# Calculated maximum atomic spin moment and volume per atom for crystals of space group P4/nmm

Values of maximum atomic spin moment and volume per atom for 10 crystals of space group P4/nmm follow. They were calculated with PBE+U in VASP.

```
crystal,max. spin moment of an atom (μB),volume per atom (Å³)
CrCu2SiO5,2.90,10.74
EuCo10Si2,6.68,12.29
BaLuMn2O5,4.38,13.26
LiFe2BiO4,3.72,14.00
YMnTlO4,3.07,14.45
Ba2CrO3F,2.90,16.10
CsRbFe2F8,4.40,16.71
EuNi2Bi2,6.74,22.84
EuPd2Bi2,6.75,26.02
EuPt2Bi2,6.75,26.32
```

The maximum atomic spin moment hardly separates EuCo10Si2 (6.68 μB) from EuNi2Bi2 (6.74 μB), while the volume per atom does, at 12.29 Å³ and 22.84 Å³. Crystals with a larger maximum atomic spin moment mostly have a larger volume per atom.

EuCo10Si2 is an exception: its maximum atomic spin moment is larger than that of Ba2CrO3F (6.68 μB against 2.90 μB), yet its volume per atom is smaller (12.29 Å³ against 16.10 Å³). For the 4 crystals that contain europium, the maximum atomic spin moment averages 6.73 μB. The remaining crystals average 3.56 μB.